**Calculated elastic constant C44, Poisson's ratio, minimum optical phonon frequency and elastic constant C33 for crystals of three elements**

Below are elastic constant C44, Poisson's ratio, minimum optical phonon frequency and elastic constant C33 of 18 crystals of three elements. All values were calculated with PBEsol in Quantum ESPRESSO.

| crystal | structure | C44 (GPa) | Poisson's ratio | min. optical phonon at Γ (cm⁻¹) | C33 (GPa) |
|---|---|---|---|---|---|
| YVSe4 | I4_1/amd | 18.11 | 0.36 | -34.0 | 106 |
| MgZn5Te6 | P3m1 | 16.56 | 0.31 | 22.5 | 90 |
| Ca4PdS6 | R-3c | 18.85 | 0.30 | 39.6 | 90 |
| Be2HgS3 | P3m1 | 36.05 | 0.29 | 41.7 | 193 |
| AlIn2As3 | I-4m2 | 39.47 | 0.29 | 48.9 | 86 |
| BaPb2As2 | P-3m1 | 18.44 | 0.40 | 50.4 | 37 |
| CaGeO3 | R-3c | 33.19 | 0.30 | 50.4 | 78 |
| ScInS2 | R-3m | 28.60 | 0.26 | 51.9 | 112 |
| In3AsP2 | I-4m2 | 40.10 | 0.30 | 52.8 | 89 |
| GaInN2 | R3m | 59.15 | 0.30 | 102.5 | 318 |
| CuPN2 | I-42d | 128.16 | 0.30 | 120.9 | 359 |
| TaNbSi | P3m1 | 81.57 | 0.39 | 137.6 | 270 |
| LiBiO3 | R3c | 78.97 | 0.22 | 152.5 | 171 |
| LaCo2Si2 | I4/mmm | 112.00 | 0.24 | 156.5 | 157 |
| NaRhO2 | R-3m | 56.76 | 0.27 | 174.8 | 163 |
| VW2N3 | R32 | 201.18 | 0.25 | 196.2 | 860 |
| ScAl2N3 | I-4m2 | 78.85 | 0.33 | 208.0 | 244 |
| Ti2VC3 | I4/mmm | 188.75 | 0.21 | 259.9 | 613 |

The highest minimum optical phonon frequency belongs to Ti2VC3 (259.9 cm⁻¹), the lowest minimum optical phonon frequency to YVSe4 (-34.0 cm⁻¹). Minimum optical phonon frequency tends to be higher where elastic constant C44 is higher. One exception: the elastic constant C44 of CuPN2 is higher than that of NaRhO2, 128.16 GPa against 56.76 GPa, yet its minimum optical phonon frequency, 120.9 cm⁻¹, is lower than 174.8 cm⁻¹. Crystals that contain nitrogen (4 of them) average 156.9 cm⁻¹ in minimum optical phonon frequency. The others average 86.1 cm⁻¹. Phonon frequencies below zero denote imaginary modes and show that this form of the structure is unstable.